## Phonon-limited resistivity at 300 K and mean nearest-neighbour distance of crystals that contain tungsten

We calculate the phonon-limited resistivity at 300 K and mean nearest-neighbour distance of 13 crystals that contain tungsten with r2SCAN in the unnamed code and collect the values in the table below. The mean atomic mass is not a result of the calculations but follows from the formula.

```json
[
  {"crystal": "NbW (CsCl type)", "resistivity from phonons at 300 K (μΩ cm)": 4.68, "mean nearest-neighbour distance (Å)": 2.795, "mean atomic mass (u)": 138.4},
  {"crystal": "Nb2W (I4/mmm)", "resistivity from phonons at 300 K (μΩ cm)": 12.03, "mean nearest-neighbour distance (Å)": 2.790, "mean atomic mass (u)": 123.2},
  {"crystal": "CuW3 (Cu3Au type)", "resistivity from phonons at 300 K (μΩ cm)": 11.64, "mean nearest-neighbour distance (Å)": 2.757, "mean atomic mass (u)": 153.8},
  {"crystal": "WMo3 (P4/mmm)", "resistivity from phonons at 300 K (μΩ cm)": 6.43, "mean nearest-neighbour distance (Å)": 2.731, "mean atomic mass (u)": 117.9},
  {"crystal": "TiTaRuW (F-43m)", "resistivity from phonons at 300 K (μΩ cm)": 10.41, "mean nearest-neighbour distance (Å)": 2.723, "mean atomic mass (u)": 128.4},
  {"crystal": "Ti3Zn2W (P4/mmm)", "resistivity from phonons at 300 K (μΩ cm)": 37.45, "mean nearest-neighbour distance (Å)": 2.718, "mean atomic mass (u)": 76.4},
  {"crystal": "Rh2W (Cmcm)", "resistivity from phonons at 300 K (μΩ cm)": 22.50, "mean nearest-neighbour distance (Å)": 2.677, "mean atomic mass (u)": 129.9},
  {"crystal": "WGe2 (I4/mmm)", "resistivity from phonons at 300 K (μΩ cm)": 27.67, "mean nearest-neighbour distance (Å)": 2.671, "mean atomic mass (u)": 109.7},
  {"crystal": "WMoGe (R3m)", "resistivity from phonons at 300 K (μΩ cm)": 64.01, "mean nearest-neighbour distance (Å)": 2.668, "mean atomic mass (u)": 117.5},
  {"crystal": "WMoSi2Ge2 (Amm2)", "resistivity from phonons at 300 K (μΩ cm)": 19.66, "mean nearest-neighbour distance (Å)": 2.621, "mean atomic mass (u)": 80.2},
  {"crystal": "NbW2Si6 (C222)", "resistivity from phonons at 300 K (μΩ cm)": 35.79, "mean nearest-neighbour distance (Å)": 2.546, "mean atomic mass (u)": 69.9},
  {"crystal": "Ti2W3N5 (P-6m2)", "resistivity from phonons at 300 K (μΩ cm)": 47.78, "mean nearest-neighbour distance (Å)": 2.149, "mean atomic mass (u)": 71.7},
  {"crystal": "VW2N3 (R32)", "resistivity from phonons at 300 K (μΩ cm)": 17.93, "mean nearest-neighbour distance (Å)": 2.133, "mean atomic mass (u)": 76.8}
]
```

NbW shows the lowest phonon-limited resistivity at 300 K, 4.68 μΩ cm, and WMoGe the highest, 64.01 μΩ cm. The table shows a tendency for the phonon-limited resistivity at 300 K to decrease as the mean atomic mass increases. Rh2W breaks the pattern relative to WMo3. Its mean atomic mass is higher (129.9 u against 117.9 u), and still its phonon-limited resistivity at 300 K is higher (22.50 μΩ cm against 6.43 μΩ cm). Likewise, WMoGe shows a higher mean atomic mass than NbW2Si6 (117.5 u versus 69.9 u) and still has a phonon-limited resistivity at 300 K (64.01 μΩ cm) that is higher than that of NbW2Si6 (35.79 μΩ cm).